### Comparing minimum optical phonon frequency, electron–phonon coupling constant and transverse speed of sound across crystals of space group Amm2 that contain germanium

The table lists the minimum optical phonon frequency, electron–phonon coupling constant and transverse speed of sound of 7 crystals of space group Amm2 that contain germanium. We calculate all values with PBEsol in the unnamed code.

| crystal | min. optical phonon at Γ (cm⁻¹) | electron–phonon coupling λ | transverse speed of sound (km/s) |
|---|---|---|---|
| La2SiGe | 105.7 | 0.41 | 2.5 |
| Ta2Si3Ge | 116.0 | 0.28 | 3.8 |
| TaWSi2Ge2 | 117.8 | 0.23 | 3.8 |
| VWSi2Ge2 | 137.4 | 0.19 | 4.2 |
| WMoSi2Ge2 | 141.4 | 0.11 | 4.3 |
| V2Si3Ge | 171.5 | 0.23 | 4.9 |
| Mo2Si3Ge | 175.8 | 0.10 | 5.0 |

At 175.8 cm⁻¹, the minimum optical phonon frequency of Mo2Si3Ge is the highest minimum optical phonon frequency in the table. The lowest minimum optical phonon frequency belongs to La2SiGe, with 105.7 cm⁻¹. Crystals with a higher minimum optical phonon frequency tend to have a higher transverse speed of sound as well.